The defect formation energy and maximum gap near the Fermi level of 6 point defects in crystals that contain oxygen are given in the table. All of them were obtained from calculations with PBE in Quantum ESPRESSO 7.5.

| crystal | crystal structure | defect | defect formation energy (eV) | max. gap near the Fermi level (eV) |
|---|---|---|---|---|
| Li2ZrTeO6 | R3 | Te-on-Li antisite (site 2 of 2), cell of 40 atoms | 7.5 | 1.8 |
| ZrHfO4 | Pc | O interstitial, cell of 25 atoms | 1.7 | 3.5 |
| TiSiO4 | Cmmm | Si-on-Ti antisite, −2% biaxial strain in the (001) plane, cell of 24 atoms | 1.4 | 1.3 |
| La2O3 | P-3m1 | O vacancy (4-fold site), cell of 29 atoms | 6.5 | 3.0 |
| Ga2O3 | C2/m | O interstitial, cell of 31 atoms | 5.3 | 1.8 |
| LiNbO3 | R3c | Nb vacancy, cell of 39 atoms | 16.7 | 2.1 |

The maximum gap near the Fermi level is largest for the O interstitial in ZrHfO4 (3.5 eV) and smallest for the Si-on-Ti antisite in TiSiO4 (1.3 eV). The defect formation energy does not follow the maximum gap near the Fermi level in any obvious way in this set. We treat the defects as neutral, and the energies assume atoms are exchanged with the pure elements.